Calculated values of formation energy and lattice parameter a for crystals of space group Fm-3m that contain oxygen

Using SevenNet with SevenNet-l3i5, the formation energy and lattice parameter a were calculated for 14 crystals of space group Fm-3m that contain oxygen, and the table below presents them side by side. Mean atomic mass is included for comparison, but it comes from the formula and not from the calculations.

| crystal | formation energy (eV/atom) | mean atomic mass (u) | a (Å) |
|---|---|---|---|
| GaPb2BiO6 | -1.0859 | 78.91 | 8.22 |
| BaBiO3 | -1.8055 | 78.86 | 8.86 |
| PbAsO3 | -1.0000 | 66.02 | 8.02 |
| Ba2YTaO6 | -3.1647 | 64.05 | 8.54 |
| Sr2SnPbO6 | -1.8790 | 59.71 | 8.42 |
| AlSn2BiO6 | -1.2841 | 56.94 | 8.07 |
| MgCd2TeO6 | -1.2413 | 47.27 | 7.90 |
| TiTaGe2O6 | -1.9468 | 47.01 | 7.91 |
| K2TaNbO6 | -2.5519 | 44.80 | 8.09 |
| NaTi2BiO6 | -2.3343 | 42.37 | 7.79 |
| Ca2AlBiO6 | -2.1356 | 41.21 | 7.95 |
| MgGe2TeO6 | -1.0990 | 39.32 | 7.81 |
| Mg2HfTiO6 | -2.5535 | 37.10 | 7.91 |
| Ca2NbAlO6 | -2.9008 | 29.60 | 7.76 |

Crystals with a larger lattice parameter a tend to have a higher mean atomic mass as well, although this is a tendency rather than a strict rule. Compare Ca2AlBiO6 with MgCd2TeO6: Ca2AlBiO6 has the larger lattice parameter a, 7.95 Å against 7.90 Å, while its mean atomic mass of 41.21 u is lower than the 47.27 u of MgCd2TeO6. The lattice parameter a ranges from 7.76 Å for Ca2NbAlO6 up to 8.86 Å for BaBiO3, so these two crystals mark the smallest and the largest lattice parameter a in the table. The 3 crystals that contain titanium have a mean lattice parameter a of 7.87 Å, compared with 8.15 Å for the remaining ones.

Calculations like these leave open whether every crystal listed here can be made. Some of them exist only on paper.